Results for crystals that contain hafnium: formation energy, density and mean nearest-neighbour distance

The formation energy, density and mean nearest-neighbour distance of 9 crystals that contain hafnium follow, all computed in MACE with MACE-MPA-0.

| crystal | structure | formation energy (eV/atom) | density (g/cm³) | mean nearest-neighbour distance (Å) |
|---|---|---|---|---|
| Hf3Nb2 | P3m1 | 0.1666 | 11.58 | 3.0007 |
| HfTa3Si4 | Pmma | -0.2829 | 10.79 | 2.6078 |
| ZrHfSiC | Pmc2_1 | -0.3872 | 8.90 | 2.3085 |
| HfBeSi | P6_3/mmc | -0.6550 | 8.59 | 2.3400 |
| HfVCN | P4/mmm | -0.9428 | 9.85 | 2.1767 |
| ZrHfPb2O6 | Amm2 | -2.6533 | 8.71 | 2.1528 |
| HfTa2O6 | I4/mmm | -2.9050 | 11.09 | 2.1729 |
| BaHf2PbO6 | P4/mmm | -3.1150 | 9.05 | 2.2595 |
| Hf3TiO8 | P2/m | -3.5594 | 8.06 | 2.0450 |

As a rule, where the mean nearest-neighbour distance is larger, the formation energy is higher too. Not every pair follows the rule. The mean nearest-neighbour distance of BaHf2PbO6 is larger than that of ZrHfPb2O6, 2.2595 Å against 2.1528 Å, yet its formation energy, -3.1150 eV/atom, is lower than that of ZrHfPb2O6, -2.6533 eV/atom. The formation energy of HfVCN, -0.9428 eV/atom, differs clearly from that of HfTa2O6, -2.9050 eV/atom, although their mean nearest-neighbour distances are close (2.1767 Å and 2.1729 Å).